The maximum atomic spin moments of 13 crystals that contain vanadium were calculated with r2SCAN by means of VASP. The values are reported in the table below. The crystal structures had been relaxed beforehand with PBE+U. The mean atomic mass given in the table is not a result of the calculations but follows directly from the formula.

| crystal | max. spin moment of an atom (μB) | mean atomic mass (u) |
|---|---|---|
| V4Cr2O11 (C2/m) | 3.15 | 28 |
| VCoOF5 (P3_1) | 2.81 | 28 |
| VCoAgO4 (Pnma) | 2.68 | 40 |
| VCuSiO4 (Cmcm) | 1.96 | 30 |
| Li2V3O4F4 (Pm) | 1.85 | 24 |
| RbV3Ge2O9 (P6_3/mmc) | 1.85 | 35 |
| Ba4V7O16 (I-43m) | 1.72 | 43 |
| VZnNiO4 (Cmcm) | 1.58 | 34 |
| V4Tl2O9 (C2/m) | 1.13 | 50 |
| BaV4Ag3O12 (Im-3) | 0.60 | 43 |
| Sr3VAuO6 (R-3c) | 0.00 | 55 |
| Rb4VSbO5 (Cm) | 0.00 | 54 |
| V2CdAg2O7 (P-42_1m) | 0.00 | 45 |

A tendency is seen for the maximum atomic spin moment to decrease as the mean atomic mass increases: crystals with a higher mean atomic mass mostly show a smaller maximum atomic spin moment. An exception is provided by VCoAgO4 and Li2V3O4F4. The mean atomic mass is higher for VCoAgO4, at 40 u compared with 24 u, yet the maximum atomic spin moment of VCoAgO4 is larger, at 2.68 μB compared with 1.85 μB.